Table of effective electron masses for crystals that contain indium

Calculations with LAK in VASP gave the effective electron masses of 10 crystals that contain indium, which the table reports. Structural relaxation was done in advance, with r2SCAN. The mean atomic mass is taken from the formula, not calculated.

```
crystal           electron mass (mₑ)  mean atomic mass (u)
ScInSiGeO7 (C2)                 0.45                  33.9
AlGa2InO6 (R3)                  0.29                  37.7
ScAlInN3 (P3m1)                 0.33                  38.1
AlIn2AsN4 (I-4)                 0.62                  48.4
In2CdO4 (spinel)                0.21                  58.0
AlGaIn3P5 (R3m)                 0.17                  59.6
In4BP5 (Cm)                     0.35                  62.5
GaIn4P5 (Imm2)                  0.12                  68.4
GaIn2AsP2 (Cm)                  0.10                  72.7
Al2GaInSb4 (P1)                 0.09                  90.7
```

The effective electron mass is largest for AlIn2AsN4, at 0.62 mₑ, and smallest for Al2GaInSb4, at 0.09 mₑ. In most cases, a higher mean atomic mass goes with a smaller effective electron mass.

The tendency does not hold for AlIn2AsN4 compared with AlGa2InO6. Although the mean atomic mass of AlIn2AsN4 is higher, at 48.4 u against 37.7 u, its effective electron mass of 0.62 mₑ is larger than the 0.29 mₑ of AlGa2InO6. A mean effective electron mass of 0.15 mₑ is found for the 5 crystals that contain gallium, compared with 0.39 mₑ for the rest.

Some of these crystals exist only on paper. Calculations like these do not show which of them can be made.